### Results for films that contain indium: surface energy, density of states near the Fermi level and work function

Collected below are the surface energy, density of states near the Fermi level and work function of 14 films that contain indium, obtained from PBEsol calculations carried out with GPAW 26.7.0.

```
crystal,crystal structure,film,surface energy (J/m²),DOS within 0.2 eV of the Fermi level (states/eV per atom),work function (eV)
Y2In(10-10),P6_3/mmc,18.5 Å,1.2,1.122,3.549
In3Au2Sn(11-20),R3m,4.6 Å,0.7,0.486,4.308
Sc3In(111),Cu3Au type,7.7 Å,1.3,1.643,3.810
Sc2In(10-10),P6_3/mmc,12.9 Å,1.4,1.031,3.790
Zr2InCo2(100),P4/mbm,3.5 Å,1.9,0.779,3.322
InCuO2(11-20),P3m1,5.1 Å,0.8,0.572,4.766
Li2InAg(110),F-43m,4.6 Å,0.8,0.471,3.462
In2Bi(11-20),P-6m2,5.4 Å,0.3,0.455,4.018
In4Au(100),C2/m,6.1 Å,0.6,0.476,4.011
Ti2InC(11-20),P6_3/mmc,4.7 Å,2.4,0.854,3.845
SrIn2(10-10),P6_3/mmc,8.7 Å,1.1,0.845,4.280
AlInSbAs(11-20),R3m,7.8 Å,0.4,0.275,4.013
LiInCuAu(110),F-43m,8.8 Å,0.9,0.383,3.801
InNi2Sb(100),Pmn2_1,5.7 Å,1.3,0.612,4.615
```

Where the density of states near the Fermi level is higher, the surface energy is usually higher too. A comparison of Y2In(10-10) with Zr2InCo2(100) runs the other way. With 1.122 states/eV per atom against 0.779 states/eV per atom, the density of states near the Fermi level of Y2In(10-10) is higher, while its surface energy, 1.2 J/m² against 1.9 J/m², is lower. A close match in density of states near the Fermi level does not guarantee a similar surface energy. For Ti2InC(11-20) and SrIn2(10-10), the density of states near the Fermi level is 0.854 states/eV per atom and 0.845 states/eV per atom, whereas the surface energy is 2.4 J/m² and 1.1 J/m².